**Computed volume per atom and bulk modulus of selected crystals that contain germanium**

The table lists the volume per atom and bulk modulus of 13 crystals that contain germanium, calculated with r2SCAN in VASP 6.6.1. Unlike the other columns, the mean atomic mass is not calculated but taken from the formula.

```
crystal      structure  volume per atom (Å³)  bulk modulus (GPa)  mean atomic mass (u)
Si3GeO8           Cmmm                  8.17                 296                 23.74
Si7Ge            P-4m2                 20.40                  95                 33.65
Zr2SiGeO8        I-4m2                 11.39                 219                 34.26
MgGeP2           I-42d                 21.99                  72                 39.72
GeSn3O8           Cmmm                 11.38                 226                 46.40
SiGe             P-3m1                 21.35                  84                 50.36
Co2SiGe3         Pn-3m                 14.04                 142                 60.64
MgGeAs2          I-42d                 24.64                  60                 61.69
Nb4Co4Si3Ge      P-43m                 14.75                 206                 63.69
Si4GeSn3         P-43m                 25.65                  68                 67.64
GeSe2            I-42d                 28.17                  20                 76.86
GeSn          wurtzite                 28.73                  55                 95.67
ZrMnIrGe         F-43m                 14.87                 213                102.75
```

The bulk modulus and the volume per atom tend to change in opposite directions: crystals with a higher bulk modulus mostly have a smaller volume per atom. One exception is ZrMnIrGe. Its bulk modulus is higher than that of Co2SiGe3 (213 GPa against 142 GPa), but its volume per atom, 14.87 Å³, is larger than that of Co2SiGe3, 14.04 Å³.